I calculated the formation energy, volume per atom and density of 12 crystals that contain sulfur with r2SCAN. The program used was GPAW 26.7.0. The results are collected in the table.

| crystal | structure | formation energy (eV/atom) | volume per atom (Å³) | density (g/cm³) |
|---|---|---|---|---|
| PdS | P4_2/mmc | -0.470 | 18.87 | 6.1 |
| KCrS2 | R-3m | -1.288 | 20.38 | 3.2 |
| CuSbS2 | P3m1 | -0.251 | 20.62 | 5.0 |
| Be2Hg2SeS3 | P3m1 | -0.550 | 20.68 | 6.0 |
| ZrTi3S8 | P-4m2 | -1.439 | 21.29 | 3.2 |
| Cd2SeS | P-6m2 | -0.644 | 21.86 | 6.4 |
| CdZnS2 | R3m | -0.879 | 22.27 | 4.5 |
| Al2HgS4 | I-4 | -1.022 | 22.87 | 4.0 |
| ZrTiSn2S8 | C2/m | -1.033 | 22.88 | 3.8 |
| CsNbS3 | cubic perovskite | -1.169 | 23.93 | 4.5 |
| Ge2Sb2S5 | Cm | -0.220 | 24.79 | 4.1 |
| BaMoS4 | I4_1/a | -1.220 | 28.76 | 3.5 |

The columns for density and formation energy show a trend. The formation energy mostly increases as the density increases. The trend does not hold for Cd2SeS and Ge2Sb2S5. Cd2SeS has a density of 6.4 g/cm³, while Ge2Sb2S5 has 4.1 g/cm³. However, Cd2SeS has a formation energy of -0.644 eV/atom, which is lower than the -0.220 eV/atom of Ge2Sb2S5. Among these crystals, the formation energy is highest for Ge2Sb2S5, with -0.220 eV/atom. It is lowest for ZrTi3S8, with -1.439 eV/atom.